## Crystals of space group P31c: lattice parameter a and minimum optical phonon frequency

Table below has 6 crystals of space group P31c. Columns: lattice parameter a and minimum optical phonon frequency. All values calculated with PBEsol in the unnamed plane-wave code.

| crystal | a (Å) | min. optical phonon at Γ (cm⁻¹) |
|---|---|---|
| Ge3N4 | 8.23 | 111.42 |
| Si3P4 | 9.60 | 77.51 |
| Ge3P4 | 9.84 | 51.56 |
| Ge3Sb4 | 11.15 | 21.92 |
| Si3Sb4 | 10.92 | 26.62 |
| Si3N4 | 7.77 | 190.87 |

Checked the order. Sorting by minimum optical phonon frequency reverses the order by lattice parameter a for all crystals. The lattice parameter a of Ge3Sb4 is the largest here, 11.15 Å. That of Si3N4 is the smallest, 7.77 Å.